### Table of maximum shift of a host atom and outward shift of the neighbours for point defects in crystals that contain scandium

This exercise uses calculated data for 14 point defects in crystals that contain scandium. The table gives maximum shift of a host atom and outward shift of the neighbours, obtained with PET-OMat-S in UPET 0.3.1.

```
crystal      crystal structure                                                                                defect  max. shift of a host atom (Å)  mean outward shift of neighbours (Å)
Sc6InN7                   R-3m                                             N vacancy (site 3 of 4), cell of 41 atoms                          0.102                                 0.101
Sc3In2N5                  C2/m                                     In-on-Sc antisite (site 2 of 2), cell of 30 atoms                          0.054                                 0.047
ScAl2N3                   P3m1                                   N vacancy (next to 1 Al and 3 Sc), cell of 23 atoms                          0.028                                -0.021
MgSc2Ga2                P4/mbm                                                   Mg-on-Sc antisite, cell of 30 atoms                          0.039                                 0.012
Sc2AlN3                   Immm                                                          Sc vacancy, cell of 29 atoms                          0.168                                 0.118
YSc2In3N6                   Cm                                     Sc-on-In antisite (site 1 of 3), cell of 24 atoms                          0.078                                -0.048
ScTiN2                    Pmmn                                   N vacancy (next to 2 Sc and 4 Ti), cell of 31 atoms                          0.139                                 0.097
Sc2Al3In3N8               Cmm2                                     In-on-Al antisite (site 1 of 2), cell of 32 atoms                          0.215                                 0.205
ScTlS2                P6_3/mmc                   S vacancy, +1% biaxial strain in the (0001) plane, cell of 31 atoms                          0.152                                 0.116
ScAlGa2N4                  R3m  N vacancy (next to 6 Ga), +0.8% biaxial strain in the (0001) plane, cell of 31 atoms                          0.491                                 0.018
Sc2Ta2Al3               P6/mmm                                                   Ta-on-Sc antisite, cell of 28 atoms                          0.043                                -0.037
Sc5Al3N8                  C2/m                                            Sc vacancy (site 2 of 3), cell of 31 atoms                          0.148                                 0.123
Y2Sc3N5                   C2/m                                    N vacancy (next to 2 Sc and 4 Y), cell of 29 atoms                          0.119                                 0.076
ScCrO3                     R3c                                                   Sc-on-Cr antisite, cell of 40 atoms                          0.066                                 0.053
```

The largest outward shift of the neighbours in the table belongs to the In-on-Al antisite in Sc2Al3In3N8, at 0.205 Å. The smallest belongs to the Sc-on-In antisite in YSc2In3N6, at -0.048 Å. There is a general trend between the outward shift of the neighbours and the maximum shift of a host atom. It is not strict, but a larger outward shift of the neighbours mostly means a larger maximum shift of a host atom. The N vacancy in Sc6InN7 and the N vacancy in ScAlGa2N4 run against this tendency. Although the N vacancy in Sc6InN7 has the larger outward shift of the neighbours (0.101 Å, compared with 0.018 Å for the N vacancy in ScAlGa2N4), its maximum shift of a host atom of 0.102 Å is smaller than the 0.491 Å of the N vacancy in ScAlGa2N4.